Listed below are the mean nearest-neighbour distance and density of states near the Fermi level of 16 crystals that contain antimony, as calculated with rev-vdW-DF2 in VASP. The column of mean atomic masses is given by the formula of each crystal rather than by the calculations.

| crystal | mean nearest-neighbour distance (Å) | mean atomic mass (u) | DOS within 0.2 eV of the Fermi level (states/eV per atom) |
|---|---|---|---|
| In2SbBr (P-6m2) | 2.901 | 108 | 0.301 |
| ScInSbI (P-6m2) | 2.931 | 102 | 0.886 |
| AlBSb2 (C2/m) | 2.219 | 70 | 0.274 |
| GaBSbN (P3m1) | 2.008 | 54 | 0.343 |
| AuPb2SbTe5 (P3m1) | 3.065 | 152 | 0.679 |
| AlAgSb2Se5 (P3m1) | 2.737 | 86 | 0.169 |
| SnBiSbSe4 (R3m) | 2.871 | 109 | 0.318 |
| Tl2SbBr (P-6m2) | 3.028 | 153 | 0.282 |
| AuSn2SbTe5 (P3m1) | 3.019 | 133 | 0.611 |
| VSbS4 (P-6m2) | 2.521 | 50 | 0.551 |
| GeSnSb2S5 (R3m) | 2.666 | 66 | 0.116 |
| ScGeSbTe4 (R3m) | 2.911 | 107 | 0.120 |
| Al2TlSbC (P4mm) | 2.300 | 78 | 0.421 |
| HgSbAs (R3m) | 2.904 | 132 | 0.231 |
| Ge2BiSbS5 (R3m) | 2.653 | 71 | 0.139 |
| Al2SbI (P-6m2) | 2.813 | 76 | 0.396 |

In most cases, the mean atomic mass is higher where the mean nearest-neighbour distance is larger. One deviation is seen for ScInSbI compared with SnBiSbSe4: the mean nearest-neighbour distance is larger for ScInSbI (2.931 Å) than for SnBiSbSe4 (2.871 Å), whereas the mean atomic mass of ScInSbI (102 u) is lower than that of SnBiSbSe4 (109 u). Values of the mean nearest-neighbour distance range from 2.008 Å for GaBSbN to 3.065 Å for AuPb2SbTe5.